### Films that contain oxygen: calculated surface energy, ionisation energy, mean nearest-neighbour distance and minimum direct gap

The table that follows reports the surface energy, ionisation energy, mean nearest-neighbour distance and minimum direct gap of 13 films that contain oxygen, each calculated with r2SCAN+D3(BJ)-ATM in the unnamed plane-wave code.

| crystal | crystal structure | film | surface energy (J/m²) | ionisation energy (eV) | mean nearest-neighbour distance (Å) | minimum direct gap (eV) |
|---|---|---|---|---|---|---|
| RbBrO3(11-20) | R3m | 6.1 Å | 0.281 | 6.91 | 1.9027 | 4.9 |
| GeO2(110) | rutile | 15.7 Å | 1.368 | 8.15 | 1.8486 | 2.3 |
| ScHfTaO6(100) | P4_2nm | 4.8 Å | 1.434 | 8.03 | 1.9121 | 4.6 |
| Y2O3(11-20) | P-3m1 | 5.5 Å | 1.847 | 3.96 | 2.1803 | 2.8 |
| K2O(110) | antifluorite | 6.7 Å | 0.505 | 2.57 | 2.6675 | 1.4 |
| Li2MgZrO4(100) | I-4m2 | 8.4 Å | 1.169 | 5.52 | 2.0412 | 4.3 |
| BiVO4(101) | I4_1/a | 14.0 Å | 0.572 | 6.24 | 1.7982 | 2.7 |
| SrHfO3(100) | Pnma | 5.8 Å | 1.437 | 5.14 | 2.0741 | 3.8 |
| Ca2Ge3O8(110) | C2/m | 5.1 Å | 1.024 | 7.25 | 1.8380 | 3.9 |
| Li2TaNbO6(11-20) | R-3 | 10.3 Å | 1.315 | 7.34 | 1.8830 | 3.7 |
| HfO2(101) | P4_2/nmc | 14.6 Å | 1.490 | 7.05 | 2.0594 | 4.9 |
| ZrO2(110) | P2_1/c | 10.9 Å | 1.634 | 6.08 | 2.0421 | 4.2 |
| SrTiO3(100) | I4/mcm | 11.1 Å | 1.359 | 6.54 | 1.9885 | 2.9 |

As a rule, though not without exceptions, a larger mean nearest-neighbour distance goes along with a lower ionisation energy in this set. An exception is ScHfTaO6(100): its mean nearest-neighbour distance is larger than that of BiVO4(101) (1.9121 Å against 1.7982 Å), yet its ionisation energy is higher (8.03 eV against 6.24 eV).